Here we compare 6 crystals of space group Fm-3m that contain iodine in terms of their density, band gap and lattice parameter a. The values were computed with PBE, using SIESTA 5.4.2. It should be kept in mind that the mean atomic mass follows from the formula alone and is not a computed result. It is well known that PBE usually underestimates band gaps compared with measurement. It should be kept in mind that some of these crystals exist only on paper. The calculations do not show whether each of them can actually be made.

| crystal | density (g/cm³) | band gap (eV) | a (Å) | mean atomic mass (u) |
|---|---|---|---|---|
| Cs2HfI6 | 4.68 | 2.1 | 11.96 | 133.97 |
| Cs2KInI6 | 4.07 | 1.1 | 12.44 | 118.11 |
| Cs2AgSbI6 | 4.65 | 0.4 | 12.16 | 125.69 |
| Cs2SnI6 | 4.72 | 0.0 | 11.72 | 127.33 |
| Cs2GeI6 | 4.81 | 0.0 | 11.49 | 122.21 |
| Ba2AgIO6 | 6.34 | 0.0 | 8.59 | 60.54 |

Sorting the crystals by lattice parameter a gives exactly the reverse of the order obtained by sorting them by density, without a single exception. In this set, no crystal exceeds Cs2KInI6 in lattice parameter a (12.44 Å), and none falls below Ba2AgIO6 (8.59 Å).